## Computed values for crystals of space group P4/mmm: density and mean nearest-neighbour distance

The table below gives the density and mean nearest-neighbour distance of 9 crystals of space group P4/mmm, calculated with SCAN in VASP. Mean atomic masses are taken from the formulae and do not come from the calculations.

| crystal | density (g/cm³) | mean nearest-neighbour distance (Å) | mean atomic mass (u) |
|---|---|---|---|
| GaH2F | 3.38 | 1.7555 | 23 |
| ScBN2 | 3.74 | 2.1025 | 21 |
| Ca2TeSe | 4.04 | 3.0878 | 72 |
| ScGaN2 | 5.61 | 2.1908 | 36 |
| InAs | 6.80 | 2.8383 | 95 |
| CoNiSi2 | 6.91 | 2.3777 | 43 |
| Hg2TeS | 9.61 | 2.8887 | 140 |
| TaAg3 | 12.08 | 2.7457 | 126 |
| AgAu | 14.95 | 2.8500 | 152 |

The mean atomic masses and mean nearest-neighbour distances broadly rise together: crystals with a higher mean atomic mass mostly show a larger mean nearest-neighbour distance. The tendency does not hold for TaAg3 and Ca2TeSe. Here the crystal with the higher mean atomic mass, TaAg3 (126 u against 72 u), has the smaller mean nearest-neighbour distance (2.7457 Å against 3.0878 Å).